# Calculated maximum gap near the Fermi level and maximum atomic spin moment of point defects in crystals that contain oxygen

The table lists the maximum gap near the Fermi level and maximum atomic spin moment of 9 point defects in crystals that contain oxygen, calculated with WC in GPAW 26.7.0. Structures: relaxed with PBE before these calculations.

<table>
<tr><th>crystal</th><th>crystal structure</th><th>defect</th><th>max. gap near the Fermi level (eV)</th><th>max. spin moment of an atom (μB)</th></tr>
<tr><td>SnSiO4</td><td>P2_1</td><td>P-doped, cell of 24 atoms</td><td>1.18</td><td>0.31</td></tr>
<tr><td>Ta3VO10</td><td>Amm2</td><td>O vacancy (site 5 of 6), cell of 27 atoms</td><td>1.99</td><td>0.91</td></tr>
<tr><td>LaYO3</td><td>P3m1</td><td>25% Ti, −1.2% biaxial strain in the (0001) plane</td><td>2.86</td><td>0.32</td></tr>
<tr><td>MgZnO2</td><td>Cm</td><td>16.7% N</td><td>0.72</td><td>0.29</td></tr>
<tr><td>SiGeN2O</td><td>P2_1</td><td>Sb-doped, cell of 30 atoms</td><td>1.48</td><td>0.18</td></tr>
<tr><td>Ba2SrTi3O9</td><td>Pm</td><td>11.1% N</td><td>0.33</td><td>0.29</td></tr>
<tr><td>Zr3HfO8</td><td>Pmm2</td><td>Cu interstitial, cell of 25 atoms</td><td>2.31</td><td>0.11</td></tr>
<tr><td>NbPO5</td><td>P4/nmm</td><td>Nb vacancy, cell of 27 atoms</td><td>2.22</td><td>1.00</td></tr>
<tr><td>Ba2ZrSnO6</td><td>P4/mmm</td><td>Zr vacancy, cell of 39 atoms</td><td>3.06</td><td>0.27</td></tr>
</table>

Across these crystals, the maximum gap near the Fermi level does not follow the maximum atomic spin moment in any clear way.